This file holds densities of states near the Fermi level for 10 crystals that contain germanium. The values come from revPBE calculations run in SIESTA. The structures used here come from an earlier relaxation with PBE. The mean atomic mass is not a calculated result. It follows from the formula.

| crystal | structure | mean atomic mass (u) | DOS within 0.2 eV of the Fermi level (states/eV per atom) |
|---|---|---|---|
| Pt2Ge | P6_3/mmc | 154.3 | 0.52 |
| LaIrGe3 | I4mm | 109.8 | 0.31 |
| NiIrGe2 | Pmn2_1 | 99.0 | 0.20 |
| CoPtSiGe | Pmc2_1 | 88.7 | 0.25 |
| Pd2SiGe | Pmn2_1 | 78.4 | 0.26 |
| ZrTiGe2 | R-3m | 71.1 | 0.26 |
| V6OsGe | Pm-3 | 71.1 | 0.86 |
| CoNiSiGe | P2_1 | 54.6 | 0.47 |
| RuGeO4 | Cmmm | 39.6 | 0.53 |
| Si4GeC3 | Cm | 27.6 | 0.13 |

V6OsGe has the highest density of states near the Fermi level in the table, 0.86 states/eV per atom. Si4GeC3 has the lowest density of states near the Fermi level, 0.13 states/eV per atom. In this table, the density of states near the Fermi level says little about the mean atomic mass. Pt2Ge and RuGeO4 have nearly the same density of states near the Fermi level (0.52 states/eV per atom and 0.53 states/eV per atom). Their mean atomic mass differs clearly: 154.3 u against 39.6 u.